## Crystals that contain boron: band gaps

We calculate the band gaps of 6 crystals that contain boron. We use HSE12s and run the calculations in VASP 6.6.1. The table below shows the results. The crystal structures come from an earlier relaxation with r2SCAN. No calculation gives the mean atomic mass. We take it from the formula.

```
crystal,structure,band gap (eV),mean atomic mass (u)
AlBSbAs,R3m,0.00,58.62
NbB2,P6/mmm,0.00,38.18
AgBO2,I-42d,3.22,37.67
MnB2,P6/mmm,0.00,25.52
NaBO2,I-42d,8.56,16.45
LiBO2,I-42d,9.59,12.44
```

Crystals with a higher mean atomic mass mostly have a smaller band gap. MnB2 has a mean atomic mass of 25.52 u and a band gap of 0.00 eV. AgBO2 has a higher mean atomic mass, 37.67 u. Its band gap, 3.22 eV, is nonetheless larger. This pair goes against the trend. The mean band gap is 7.12 eV for the 3 crystals that contain oxygen and 0.00 eV for all others.